For 7 crystals that contain germanium, the Young's modulus, transverse speed of sound, longitudinal speed of sound and Poisson's ratio were calculated with LAK, using VASP. The results are collected in the table that follows.

\begin{tabular}{lrrrr}
\hline
crystal & Young's modulus (GPa) & transverse speed of sound (km/s) & longitudinal speed of sound (km/s) & Poisson's ratio \\
\hline
TiGeO3 (cubic perovskite) & 234.24 & 4.39 & 8.081 & 0.291 \\
HfSi2GeO8 (Immm) & 365.50 & 4.76 & 8.487 & 0.271 \\
Zr3GeO8 (P-43m) & 250.51 & 4.02 & 7.763 & 0.317 \\
ZrGeO3 (cubic perovskite) & 189.38 & 3.83 & 7.286 & 0.308 \\
GeTe (rock salt) & 89.00 & 2.57 & 4.019 & 0.153 \\
GeTe (NiAs type) & 70.69 & 2.25 & 3.754 & 0.219 \\
SiGe (zinc blende) & 154.54 & 4.16 & 6.673 & 0.181 \\
\hline
\end{tabular}

The highest transverse speed of sound in the table belongs to HfSi2GeO8 (4.76 km/s), the lowest to GeTe (NiAs type) (2.25 km/s). Read row by row, the table suggests that the longitudinal speed of sound mostly follows the transverse speed of sound upward.

The tendency does not hold everywhere. For SiGe, the transverse speed of sound is 4.16 km/s, above the 4.02 km/s of Zr3GeO8, but the longitudinal speed of sound of SiGe, 6.673 km/s, is lower than that of Zr3GeO8, 7.763 km/s. For the 4 members of the table that contain oxygen, the mean transverse speed of sound comes to 4.25 km/s. The other crystals reach a mean of 2.99 km/s.